Table of density of states near the Fermi level and mean nearest-neighbour distance for crystals that contain tellurium

The following density of states near the Fermi level and mean nearest-neighbour distance of 16 crystals that contain tellurium were calculated with VASP at the PBEsol level.

| crystal | DOS within 0.2 eV of the Fermi level (states/eV per atom) | mean nearest-neighbour distance (Å) |
|---|---|---|
| Hg2TeS (R3m) | 0.09 | 2.61 |
| CdPbTeSe (Amm2) | 0.12 | 2.83 |
| Cu2GeTe3 (Imm2) | 0.18 | 2.55 |
| Zn3SnTeSe2S (Pmm2) | 0.21 | 2.64 |
| Cd3TeSe2 (P-3m1) | 0.24 | 2.85 |
| Zn2TeS (P4/mmm) | 0.29 | 2.69 |
| HgSn2Pb2Te5 (P4mm) | 0.31 | 3.06 |
| AuSbTe2 (P3m1) | 0.34 | 2.77 |
| ScNbGe2Te2 (P4mm) | 0.36 | 2.80 |
| Cd4Te3Se (P4/mmm) | 0.37 | 2.89 |
| Hg4SnTe4Se (R3m) | 0.40 | 2.96 |
| BaZrTe3 (P6_3/mmc) | 0.41 | 3.06 |
| GaAgTeSe (Cm) | 0.41 | 2.66 |
| ZnCdTe2 (I4/mcm) | 0.52 | 2.94 |
| VPt2Te2Se4 (C2/m) | 0.56 | 2.54 |
| Fe2Cu2Te3S (C2) | 0.81 | 2.31 |

The table gives no sign of a systematic relation between mean nearest-neighbour distance and density of states near the Fermi level.

Not every crystal listed here has necessarily been made. Some are known only from calculations, which cannot show whether synthesis is possible.